For this table we took 17 crystals of two elements and ran PBE+TS calculations in VASP to get their density and volume per atom. The mean atomic mass was simply worked out from each formula and was not part of the calculated results.

```
crystal,structure,mean atomic mass (u),density (g/cm³),volume per atom (Å³)
PbSe,rock salt,143.09,8.087,29.4
InTe,rock salt,121.21,6.700,30.0
TaSe2,CdI2 type,112.96,8.840,21.2
PtS2,CdI2 type,86.40,7.944,18.1
TaS2,CdI2 type,81.69,7.289,18.6
HfS2,CdI2 type,80.87,6.191,21.7
GaAs,Amm2,72.32,3.914,30.7
GaAs,wurtzite,72.32,5.130,23.4
CdO,rock salt,64.20,7.986,13.3
WCl6,R-3,56.65,3.345,28.1
ZrN,rock salt,52.62,7.436,11.8
GaP,wurtzite,50.35,4.053,20.6
GaN,wurtzite,41.87,6.045,11.5
CaCl2,rutile,36.99,2.223,27.6
TiSi2,Fddd,34.68,4.253,13.5
ScAl3,Cu3Au type,31.48,3.316,15.8
TiO2,P4_2/mnm,26.62,4.222,10.5
```

Looking down the density column, TaSe2 came out on top with 8.840 g/cm³, while CaCl2 was at the other end with 2.223 g/cm³. As a tendency rather than a strict rule, the crystals with the higher densities also had the higher mean atomic masses. Take GaN and GaAs (Amm2). GaN had a higher density (6.045 g/cm³ vs. 3.914 g/cm³) but a lower mean atomic mass (41.87 u vs. 72.32 u), which went against the trend. The atoms of GaAs (Amm2) were heavier than those of GaN, yet GaAs (Amm2) came out less dense. That was because each atom occupied more volume, 30.7 Å³ compared with 11.5 Å³. Along GaN 6.045 g/cm³, GaP 4.053 g/cm³, GaAs (wurtzite) 5.130 g/cm³, where one element moved down a group, the density changed direction along the way.